Density and mean nearest-neighbour distance of crystals of space group Pnma that contain carbon

Here are 9 crystals of space group Pnma that contain carbon. We calculated their density and mean nearest-neighbour distance with MACE-MPA-0, using MACE 0.3.16. The mean atomic mass is here for reference. It's fixed by the formula, not computed.

```
crystal  density (g/cm³)  mean nearest-neighbour distance (Å)  mean atomic mass (u)
SrCO3               3.64                                1.562                    30
HfWC               14.91                                2.166                   125
W3C                17.79                                2.213                   141
CaCO3               2.59                                1.513                    20
PbCO3               6.18                                1.565                    53
Co3C                8.80                                1.930                    47
HfCrC              10.29                                2.043                    81
HfMoC              11.32                                2.153                    95
Mo3C2               9.29                                2.168                    62
```

Put the mean nearest-neighbour distance next to the density. Mostly, when one goes up, so does the other. Here's an exception. The mean nearest-neighbour distance of Mo3C2, 2.168 Å, is larger than the 2.153 Å of HfMoC. Even so, the density of Mo3C2 is lower: 9.29 g/cm³, where HfMoC has 11.32 g/cm³.